A table of net spin moments per atom for crystals that contain tellurium

Using GPAW with rSCAN, we calculated the net spin moments per atom of 8 crystals that contain tellurium. The results are tabulated here. The structures used here come from relaxations with rev-vdW-DF2. Unlike the other columns, the mean atomic mass comes from the formula alone.

| crystal | mean atomic mass (u) | net moment per atom (μB) |
|---|---|---|
| VW3Te4Se4 (P3m1) | 119.06 | 0.080 |
| ReSnTe2S2 (P-6m2) | 104.04 | 0.106 |
| ReWTe4 (P-6m2) | 146.74 | 0.162 |
| ReMoTe4 (P-6m2) | 132.09 | 0.164 |
| V2Ge2Te5 (P-3m1) | 98.35 | 0.465 |
| FeTe (NiAs type) | 91.72 | 1.165 |
| FeTe (P4/nmm) | 91.72 | 1.222 |
| FeTe (rock salt) | 91.72 | 1.633 |

Crystals with a higher mean atomic mass tend to have a smaller net spin moment per atom. An exception is ReWTe4, whose mean atomic mass of 146.74 u exceeds that of VW3Te4Se4 (119.06 u), yet whose net spin moment per atom (0.162 μB) is larger than that of VW3Te4Se4 (0.080 μB). The largest net spin moment per atom in the table belongs to FeTe (rock salt) (1.633 μB), the smallest to VW3Te4Se4 (0.080 μB). Among the 3 crystals that contain iron, the mean net spin moment per atom is 1.340 μB. For all others it is 0.195 μB.